**Calculated ionisation energy and electron affinity for films that contain oxygen**

For 8 films that contain oxygen we calculated the ionisation energy and electron affinity with PBE0 in the unnamed plane-wave code, and the results are gathered in the table below. Structure relaxation was done separately with r2SCAN before the calculations shown here.

| crystal | crystal structure | film | ionisation energy (eV) | electron affinity (eV) |
|---|---|---|---|---|
| KSbO3(10-11) | R-3 | 18.2 Å | 6.30 | 1.3 |
| ZrSO(100) | P4/nmm | 10.7 Å | 6.89 | 3.8 |
| Zn2SiO4(010) | Pbam | 9.4 Å | 6.97 | 2.4 |
| SrBiClO2(100) | Cmcm | 11.4 Å | 7.21 | 3.6 |
| Sr2GaSbO6(100) | I4/m | 11.0 Å | 7.41 | 4.1 |
| CdSnO3(11-20) | R-3 | 8.2 Å | 8.18 | 4.8 |
| NbAlO4(010) | Pbcn | 11.3 Å | 8.29 | 3.3 |
| YPO4(110) | I4_1/amd | 12.2 Å | 8.91 | 1.7 |

The highest ionisation energy in the table belongs to YPO4(110) (8.91 eV), and the lowest to KSbO3(10-11) (6.30 eV). In this table the ionisation energy and the electron affinity show no clear relation to each other.